The following data cover 16 crystals of two elements. For each, the table gives the density of states near the Fermi level, formation energy and density, calculated with PW91 in VASP.

```
crystal              DOS within 0.2 eV of the Fermi level (states/eV per atom)  formation energy (eV/atom)  density (g/cm³)
RuSi2 (fluorite)                                                           0.8                     -0.2180              5.7
MgCu2 (cubic Laves)                                                        0.4                     -0.1596              5.7
AlNi (Pnma)                                                                0.4                     -0.5768              5.8
ScNb2 (P6_3/mmc)                                                           1.2                      0.2652              6.6
Li2Au (R3m)                                                                0.4                     -0.2840              6.7
Nb2Al (P6_3/mmc)                                                           0.8                     -0.1968              6.8
MgRu2 (cubic Laves)                                                        1.3                      0.1490              7.8
NiGe (Pnma)                                                                0.3                     -0.3100              7.9
WSi2 (I4/mmm)                                                              0.1                     -0.2940              9.6
Ga3W (I4/mmm)                                                              0.7                      0.1753             10.5
VRh3 (Cu3Au type)                                                          0.6                     -0.3806             10.8
CrRh3 (Cu3Au type)                                                         1.0                     -0.1090             11.0
MgAu2 (cubic Laves)                                                        0.4                     -0.3268             11.7
HfRu (CsCl type)                                                           0.2                     -0.8045             13.6
W2Mo (Fmmm)                                                                0.5                      0.0006             15.9
HfW2 (cubic Laves)                                                         0.4                     -0.1751             16.4
```

The formation energy and the density of states near the Fermi level tend to go together here. Where the formation energy is higher, the density of states near the Fermi level is mostly higher as well. MgCu2 and VRh3 show an exception. The formation energy is higher for MgCu2 (-0.1596 eV/atom, against -0.3806 eV/atom for VRh3), yet the density of states near the Fermi level of MgCu2 is lower: 0.4 states/eV per atom against 0.6 states/eV per atom.